Crystals of space group P4/mmm that contain sulfur: density and lattice parameter a

We ran PBEsol in GPAW on 8 crystals of space group P4/mmm that contain sulfur. What came out is the density and lattice parameter a you see in the table.

```
crystal,density (g/cm³),a (Å)
MgPbSeS,6.06,4.023
Ge2SeS,5.25,3.855
Ti2InS4I,3.73,4.544
Ti2SnPbS6,4.93,4.692
Sn2SeS,5.79,4.136
Cd2Pb2TeSe2S,7.66,4.205
Cd4Se3S,6.92,3.935
Pb2SeS,8.08,4.243
```

The lattice parameter a runs from 3.855 Å for Ge2SeS up to 4.692 Å for Ti2SnPbS6. Sort by the density and look at the lattice parameter a. It jumps around. No clear relation. Take Ge2SeS 3.855 Å, Sn2SeS 4.136 Å, Pb2SeS 4.243 Å. One element swaps for the next one down the group. The lattice parameter a rises each time.